Computed mean nearest-neighbour distance, elastic constant C12 and Young's modulus for a set of crystals that contain tin

The mean nearest-neighbour distance, elastic constant C12 and Young's modulus shown for these 6 crystals that contain tin are calculated values, obtained with SevenNet-l3i5+D3(BJ) in SevenNet.

```
crystal	structure	mean nearest-neighbour distance (Å)	C12 (GPa)	Young's modulus (GPa)
Ge5SnN8	R-3m	1.96	132.6	314.3
TiSnPb2O6	P4/mmm	2.14	95.1	217.1
Zn2GeSnO6	R3	1.95	153.1	216.0
HfZn2SnO6	R3	2.01	142.2	187.3
Pt2SnS6	P-31m	2.43	45.8	52.9
SnSeS	P3m1	2.64	38.4	42.9
```

No other crystal in the table reaches the elastic constant C12 of Zn2GeSnO6, 153.1 GPa, and none falls below that of SnSeS, 38.4 GPa. A higher elastic constant C12 generally goes with a smaller mean nearest-neighbour distance here, although individual crystals may not follow it.

HfZn2SnO6 and Ge5SnN8 do not fit the pattern. The elastic constant C12 of HfZn2SnO6, 142.2 GPa, is higher than that of Ge5SnN8, 132.6 GPa, but its mean nearest-neighbour distance is larger: 2.01 Å versus 1.96 Å. Among the 3 crystals that contain oxygen, the mean elastic constant C12 is 130.1 GPa, compared with 72.3 GPa among the others.